Here we turn to 8 films that contain silicon. Their ionisation energy, band gap and electron affinity, as calculated with PBEsol in VASP 6.6.1, are listed in the table that follows.

```
crystal,crystal structure,film,ionisation energy (eV),band gap (eV),electron affinity (eV)
SiGe4(100),C2/m,"11.5 Å, H-capped",4.548,0.89,3.66
Si3Ge(010),Imm2,"12.8 Å, H-capped",4.402,0.50,3.90
Si2GeC(11-20),P3m1,8.5 Å,4.542,0.00,4.48
SiGe(110),zinc blende,"11.8 Å, H-capped",4.431,0.88,3.55
SiGe5(010),Imm2,"6.0 Å, H-capped",4.671,1.26,3.41
Si2Ge(010),C2/m,"7.8 Å, H-capped",4.626,1.08,3.54
GeSiC2(11-20),R3m,"7.9 Å, H-capped",4.791,2.07,2.72
SiGe3(11-20),P3m1,"11.9 Å, H-capped",4.382,0.85,3.53
```

Of the crystals in the table, GeSiC2(11-20) has the largest band gap, 2.07 eV, and Si2GeC(11-20) the smallest, 0.00 eV. We can see a general tendency here: where the electron affinity is larger, the band gap is mostly smaller. SiGe4(100) is one case that doesn't fit. Its electron affinity of 3.66 eV is larger than the 3.53 eV of SiGe3(11-20). Its band gap of 0.89 eV is larger than the 0.85 eV of SiGe3(11-20).